**Mean nearest-neighbour distance and density of crystals of two elements**

Here are 11 crystals of two elements. The columns show mean nearest-neighbour distance and density. These are calculated values. The method is PW91, and the program is VASP 6.6.1. The mean atomic mass comes straight from the chemical formula. It is not part of the calculations.

```
crystal	structure	mean nearest-neighbour distance (Å)	density (g/cm³)	mean atomic mass (u)
TiBe12	I4/mmm	2.162	2.3	12
NaF	rock salt	2.346	2.7	21
MgF2	fluorite	2.155	3.4	21
MgO	rock salt	2.121	3.5	20
ZrS2	fluorite	2.712	4.2	52
SrI2	fluorite	3.491	4.3	114
NbSi2	I4/mmm	2.703	5.5	50
GeSe	rock salt	2.835	5.5	76
NbGa3	I4/mmm	2.705	7.8	76
Nb2Hg	P6_3/mmc	2.799	11.3	129
Ru2W	I4/mmm	2.623	14.0	129
```

There is a trend here. Where the mean atomic mass is higher, the mean nearest-neighbour distance is mostly larger as well. An exception is Ru2W compared with ZrS2. Its mean atomic mass is higher: 129 u versus 52 u. Its mean nearest-neighbour distance is smaller: 2.623 Å versus 2.712 Å. SrI2 has the largest mean nearest-neighbour distance in the table, at 3.491 Å. MgO has the smallest, at 2.121 Å.